## Crystals of two elements: calculated Fermi velocity and density of states near the Fermi level

The following values of Fermi velocity and density of states near the Fermi level for 12 crystals of two elements are calculated, not measured. The calculations used LDA as implemented in FLEUR. The crystal structures were relaxed beforehand with PBEsol. The mean atomic mass given for each crystal follows from its formula alone.

| crystal | structure | mean Fermi velocity (×10⁵ m/s) | mean atomic mass (u) | DOS within 0.2 eV of the Fermi level (states/eV per atom) |
|---|---|---|---|---|
| TaW2 | Fmmm | 8.123 | 182.9 | 0.441 |
| Pt2Mo | Immm | 5.403 | 162.0 | 0.598 |
| WMo | Cmmm | 7.768 | 139.9 | 0.559 |
| ZrHf | WC type | 2.971 | 134.9 | 0.932 |
| PrAs | rock salt | 0.348 | 107.9 | 6.277 |
| LuS | rock salt | 9.820 | 103.5 | 0.402 |
| ErGa2 | P6/mmm | 0.668 | 102.2 | 4.571 |
| WC | wurtzite | 3.473 | 97.9 | 0.243 |
| NbMo2 | Fmmm | 8.087 | 94.9 | 0.530 |
| AgF | rock salt | 1.884 | 63.4 | 0.651 |
| RuN | zinc blende | 4.467 | 57.5 | 0.627 |
| AlCu | WC type | 8.512 | 45.3 | 0.241 |

In terms of Fermi velocity, LuS comes top with 9.820 ×10⁵ m/s and PrAs bottom with 0.348 ×10⁵ m/s. As a rule, though not always, a higher Fermi velocity comes with a lower density of states near the Fermi level. WMo does not follow this pattern: its Fermi velocity is higher than that of WC (7.768 ×10⁵ m/s against 3.473 ×10⁵ m/s), yet its density of states near the Fermi level is higher (0.559 states/eV per atom against 0.243 states/eV per atom).